## Calculated maximum atomic spin moment and formation energy of crystals of space group P-3m1 that contain oxygen

Below are the maximum atomic spin moment and formation energy of 15 crystals of space group P-3m1 that contain oxygen. These were computed, not measured. We used PBE+U as run in VASP.

```
crystal       max. spin moment of an atom (μB)  formation energy (eV/atom)
Ba5Ta2V2O15                                0.0                      -3.121
Ba2VCoO6                                   0.0                      -2.543
V2GaInO8                                   0.0                      -2.164
ScV2InO8                                   0.0                      -2.555
Ba2VInO6                                   0.0                      -2.665
Na3YV2O8                                   0.0                      -2.640
Sr5V3Ni2O14                                1.8                      -2.537
Cr2TlMo4O17                                2.2                      -1.846
Ba3Ta2VO9                                  2.6                      -3.340
Cs4V5O12                                   2.6                      -2.118
Ba3Sr2Cr5O14                               2.9                      -2.635
BaCrO3                                     2.9                      -2.571
RbCrSe2O8                                  2.9                      -1.545
Rb3V2FeO8                                  4.3                      -2.251
Sr3Ta2MnO9                                 4.6                      -3.276
```

Knowing the maximum atomic spin moment did not help to predict the formation energy here. The two were not clearly related.